## Computed densities of states near the Fermi level for a set of crystals that contain oxygen

This table gives densities of states near the Fermi level for 21 crystals that contain oxygen. The values are not measured. They were calculated with PBE, using GPAW 26.7.0. Before these calculations, the structures had been relaxed with PBEsol, which is a different method. Only the mean atomic mass does not come from the calculations. It is computed from the formula.

```
crystal             mean atomic mass (u)  DOS within 0.2 eV of the Fermi level (states/eV per atom)
TiInBi2O6 (Amm2)                      68                                                       0.33
Ga2CO (P-6m2)                         42                                                       0.08
Ti3GaO6 (R3)                          31                                                       0.61
SrIrPb2O6 (Fm-3m)                     79                                                       0.60
Cs2CuO2 (I4/mmm)                      72                                                       0.72
KInCu2O4 (Amm2)                       43                                                       0.33
Hf2GeO3 (P-6m2)                       80                                                       0.60
WSeO6 (P4/mmm)                        45                                                       0.46
ZnHgSO (P3m1)                         79                                                       0.17
Sr2RhO4 (I4/mmm)                      49                                                       0.44
TaSnPb2O6 (P4/mmm)                    81                                                       0.29
Hf2TiN2O (I4/mmm)                     75                                                       0.47
InCd2PO2 (I4/mmm)                     67                                                       0.11
TaO2 (rutile)                         71                                                       0.40
Ba2NbBiO6 (P4/mmm)                    67                                                       0.13
Sr2CdOsO6 (Fm-3m)                     57                                                       0.40
BaNbAl2O6 (R32)                       38                                                       0.52
RuO2 (rutile)                         44                                                       0.57
Sr2TiNbO6 (P4/mmm)                    41                                                       0.19
Sr2HfRuO6 (I4/m)                      55                                                       0.27
Sr2CuSbO6 (Fm-3m)                     46                                                       0.32
```

The highest density of states near the Fermi level in the table belongs to Cs2CuO2 (0.72 states/eV per atom), and the lowest to Ga2CO (0.08 states/eV per atom). Knowing the density of states near the Fermi level of a crystal in this table does not tell us much about its mean atomic mass.